We calculated the maximum atomic spin moment, degree of spin polarisation near the Fermi level and volume per atom of 11 crystals that contain platinum using PBEsol as implemented in VASP 6.6.1. The table below collects the values. The column of mean atomic masses derived from the formulas, not from the calculations.

```
crystal             max. spin moment of an atom (μB)  mean atomic mass (u)  degree of spin polarisation (%)  volume per atom (Å³)
Cu2PtRh (I-4m2)                                  0.2                 106.3                                6                 12.98
PtRu7 (Im-3m)                                    0.6                 112.8                                2                 14.00
Ni3PdPt4 (P4mm)                                  0.7                 132.9                               36                 13.33
AlCoNiPt (Pmmm)                                  1.2                  84.9                               57                 12.21
PrInPt4 (F-43m)                                  1.8                 172.7                               72                 18.09
Fe4Ni3Pt (I4/mmm)                                2.6                  74.3                               34                 11.53
Fe5Ni3Pt2 (P4/mmm)                               2.7                  84.5                               48                 11.91
FeNi2Pt2 (Imm2)                                  2.9                 112.7                               55                 12.67
FePt3 (R-3m)                                     2.9                 160.3                                2                 14.29
LaSmPt2Rh2 (Imm2)                                5.4                 147.5                               75                 18.42
GdYPt2Pb2 (R3m)                                  6.9                 175.1                               12                 24.77
```

Where the mean atomic mass was higher, the volume per atom was usually larger too. A counterexample came from Ni3PdPt4 and PtRu7: with 132.9 u the mean atomic mass of Ni3PdPt4 was higher than the 112.8 u of PtRu7, but its volume per atom of 13.33 Å³ was smaller than 14.00 Å³. The largest volume per atom belonged to GdYPt2Pb2 (24.77 Å³), the smallest to Fe4Ni3Pt (11.53 Å³). Among the 5 crystals that contain nickel, the volume per atom averaged 12.33 Å³, against 17.09 Å³ among the rest. The mean atomic mass hardly separated PrInPt4 from GdYPt2Pb2 (172.7 u against 175.1 u). The volume per atom did, at 18.09 Å³ against 24.77 Å³.